### A table of maximum gap near the Fermi level and distance to the site's neighbours for point defects in crystals that contain sulfur

In this section we turn to 10 point defects in crystals that contain sulfur, whose maximum gap near the Fermi level and distance to the site's neighbours were calculated with PBEsol using the unnamed code and are set out in the table below.

| crystal | crystal structure | defect | max. gap near the Fermi level (eV) | mean distance to neighbours (Å) |
|---|---|---|---|---|
| SrSO3 | P2_1/m | Se-doped, cell of 30 atoms | 4.051 | 1.7086 |
| MgBe4Se4S | Imm2 | P-doped, cell of 50 atoms | 2.044 | 2.3203 |
| Zn6TeSe3S2 | P2 | P-doped, cell of 24 atoms | 0.343 | 2.3308 |
| Ga2S3 | Cc | Ge-doped, cell of 30 atoms | 0.753 | 2.3937 |
| CdHgS2 | Pna2_1 | P-doped, cell of 32 atoms | 0.225 | 2.4574 |
| AlAgS2 | P3m1 | 5.56% Se | 1.685 | 2.4830 |
| ZnS | wurtzite | 5.56% Te | 1.911 | 2.5477 |
| Mg2ZnSe2S | Cmc2_1 | Cd-doped, cell of 48 atoms | 2.311 | 2.5574 |
| Cd6Se5S | R3 | 4.17% Ag | 0.492 | 2.5738 |
| In2SeS | – | Sb-doped, sheet, cell of 36 atoms | 1.304 | 2.8285 |

Among these crystals the maximum gap near the Fermi level is largest for Se-doped SrSO3, at 4.051 eV, and smallest for P-doped CdHgS2, at 0.225 eV. No clear connection between the distance to the site's neighbours and the maximum gap near the Fermi level can be made out in this table. With respect to distance to the site's neighbours, Cd-doped Mg2ZnSe2S and Cd6Se5S with 4.17% Ag are almost alike, at 2.5574 Å and 2.5738 Å, yet the maximum gap near the Fermi level is 2.311 eV for the one and 0.492 eV for the other.